**Formation energy, density and volume per atom calculated for crystals that contain cobalt**

Listed here are 7 crystals that contain cobalt together with their formation energy, density and volume per atom, which were obtained from AM05 calculations in VASP. Mean atomic masses were obtained from the formulas and are not outputs of the calculations.

| crystal | formation energy (eV/atom) | density (g/cm³) | mean atomic mass (u) | volume per atom (Å³) |
|---|---|---|---|---|
| CoSi2 (Cmce) | -0.59 | 5.264 | 38 | 12.1 |
| Zr3Co3Si2Ge (P-6) | -0.84 | 7.354 | 64 | 14.5 |
| CoNiC2 (P4/mmm) | 1.22 | 7.765 | 35 | 7.6 |
| Al5CoW2 (P4/mmm) | -0.08 | 8.217 | 70 | 14.2 |
| CoNi2Cu (F-43m) | 0.15 | 9.353 | 60 | 10.6 |
| Co2Ni5Pt (P4/mmm) | -0.01 | 11.444 | 76 | 11.0 |
| HfTaGaCo3 (P-6m2) | -0.41 | 12.794 | 101 | 13.1 |

- Of all entries, Zr3Co3Si2Ge has the lowest formation energy at -0.84 eV/atom, whereas CoNiC2 reaches 1.22 eV/atom, the highest formation energy listed.
- There is a general tendency for the formation energy to be lower where the volume per atom is larger.
- This does not hold for Al5CoW2 compared with CoSi2. With a larger volume per atom, 14.2 Å³ versus 12.1 Å³, Al5CoW2 nonetheless has a higher formation energy, -0.08 eV/atom versus -0.59 eV/atom.
- A mean formation energy of 0.45 eV/atom is found for the 3 entries that contain nickel, while the remaining entries give -0.48 eV/atom.